### Calculated mean nearest-neighbour distance, density of states near the Fermi level and surface energy of films that contain hafnium

The table lists the mean nearest-neighbour distance, density of states near the Fermi level and surface energy of 6 films that contain hafnium, calculated with r2SCAN+rVV10 in the unnamed plane-wave code.

| crystal | crystal structure | film | mean nearest-neighbour distance (Å) | DOS within 0.2 eV of the Fermi level (states/eV per atom) | surface energy (J/m²) |
|---|---|---|---|---|---|
| Hf2Cd(001) | I4/mmm | 20.6 Å | 3.049 | 0.94 | 2.93 |
| HfNi3(0001) | R-3m | 6.3 Å | 2.554 | 0.88 | 2.70 |
| Hf2TaSi2(100) | P4/mbm | 6.8 Å | 2.582 | 0.76 | 3.03 |
| HfTiSi2Ge2(110) | F222 | 6.4 Å | 2.501 | 0.41 | 1.79 |
| ZrHfTiN3(010) | Imm2 | 6.7 Å | 2.152 | 0.32 | 1.81 |
| Hf2TiC3(110) | I4/mmm | 9.1 Å | 2.197 | 0.14 | 2.05 |

There is a broad tendency for the mean nearest-neighbour distance and the surface energy to rise together, with some exceptions. Hf2Cd(001) does not follow this pattern: its mean nearest-neighbour distance is larger than that of Hf2TaSi2(100) (3.049 Å against 2.582 Å), yet its surface energy is lower (2.93 J/m² against 3.03 J/m²).